**Band gaps calculated for crystals of four elements**

Listed here are 15 crystals of four elements together with their band gaps, which were obtained from G0W0@PBEsol calculations in VASP 6.6.1. Structural relaxation had been carried out separately with r2SCAN, prior to the calculations reported here. The column of mean atomic masses is derived from the formulas rather than computed.

```
crystal,structure,mean atomic mass (u),band gap (eV)
Al2GaInSb4,Cm,91,0.94
CaTiSO2,P4/mmm,30,1.98
YGaCu2O4,Imm2,44,2.31
Hf2InCuO6,R3,63,2.33
Si6GeSn5N16,P1,38,2.98
K2TaNbO6,Fm-3m,45,3.02
ZrAl2PbO6,P4/mmm,45,3.16
Si3GeSn2N8,Cc,36,3.32
BaSrTi2O6,Cm,42,3.63
Si3Ge2SnN8,Cc,33,4.27
ZrSi3Ge2N8,Cc,31,4.41
HfSi3Ge2N8,Cc,37,4.51
Ba2YNbO6,Fm-3m,55,4.53
Ba2TiSnO6,Fm-3m,54,4.75
Rb2IBrO6,R3m,47,5.59
```

With 5.59 eV, Rb2IBrO6 shows the largest band gap in the table, while the smallest band gap, 0.94 eV, belongs to Al2GaInSb4. Within this set, the band gap does not follow the mean atomic mass in any obvious way.